The table below lists the mean nearest-neighbour distance and density of 11 crystals of space group Pmm2, calculated with CHGNet 0.3.0 in the chgnet package. The mean atomic mass is not a result of the calculations. It follows directly from the formula.

| crystal | mean nearest-neighbour distance (Å) | mean atomic mass (u) | density (g/cm³) |
|---|---|---|---|
| Ir2RuW | 2.6986 | 167.3 | 18.90 |
| Fe2CoPt2Ir3 | 2.6038 | 142.2 | 17.37 |
| CrFePdPt | 2.6300 | 102.3 | 12.41 |
| Ru11Mo | 2.6472 | 100.6 | 11.86 |
| AlCu3Ag4 | 2.6637 | 81.1 | 8.74 |
| BaCaHf2O6 | 2.1864 | 63.0 | 7.22 |
| LiZr2Hf | 3.0610 | 92.0 | 7.04 |
| Zr3HfO8 | 2.0820 | 48.3 | 6.91 |
| AlGa3Sb4 | 2.6807 | 90.4 | 5.03 |
| Ga4As3P | 2.4222 | 66.8 | 4.86 |
| SiGe7 | 2.4635 | 67.1 | 4.75 |

As a rule, the mean atomic mass tends to be higher where the density is higher. Against the tendency, the mean atomic mass of BaCaHf2O6 is lower than that of AlGa3Sb4 (63.0 u against 90.4 u), even though BaCaHf2O6 has the higher density (7.22 g/cm³ against 5.03 g/cm³).

Although the atoms of AlGa3Sb4 are heavier than those of BaCaHf2O6, each one occupies 29.8 Å³ compared with 14.5 Å³. Since density is mean atomic mass over volume per atom, this larger volume is what makes AlGa3Sb4 the less dense crystal. Likewise, Zr3HfO8 has a higher density than SiGe7, at 6.91 g/cm³ compared with 4.75 g/cm³, and still its mean atomic mass is lower, with 48.3 u for Zr3HfO8 against 67.1 u for SiGe7. The lower density of SiGe7 comes from the room its atoms take up. The volume per atom is 23.4 Å³ for SiGe7 and 11.6 Å³ for Zr3HfO8, and this outweighs the heavier atoms of SiGe7, because density is mean atomic mass divided by volume per atom. At the top of the range in density sits Ir2RuW with 18.90 g/cm³, and at the bottom SiGe7 with 4.75 g/cm³.